**Table of work function and surface energy, films with (11-20) faces that contain oxygen**

For 7 films with (11-20) faces that contain oxygen, work function and surface energy were calculated with PBE, using Quantum ESPRESSO. The results are tabulated below.

```
crystal         crystal structure   film  work function (eV)  surface energy (J/m²)
MgNiO2(11-20)                R-3m  7.5 Å               3.987                   1.80
LiNiIO6(11-20)               P312  5.0 Å               6.878                   1.19
CoPtSeO(11-20)                R3m  4.7 Å               5.011                   0.65
CoPdO2(11-20)                R-3m  7.2 Å               4.660                   1.45
MgPtO2(11-20)                R-3m  5.9 Å               4.676                   0.92
LiCoO2(11-20)              P6_3mc  5.7 Å               4.644                   1.82
CoPdSeO(11-20)                R3m  9.5 Å               5.005                   0.34
```

As a rule, the surface energy is lower in crystals whose work function is larger. LiNiIO6(11-20) and CoPdSeO(11-20) break the pattern. Work function: 6.878 eV for LiNiIO6(11-20), 5.005 eV for CoPdSeO(11-20). Surface energy: 1.19 J/m² for LiNiIO6(11-20), 0.34 J/m² for CoPdSeO(11-20), so the surface energy of LiNiIO6(11-20) is higher. Of all entries, LiNiIO6(11-20) shows the largest work function (6.878 eV) and MgNiO2(11-20) the smallest (3.987 eV).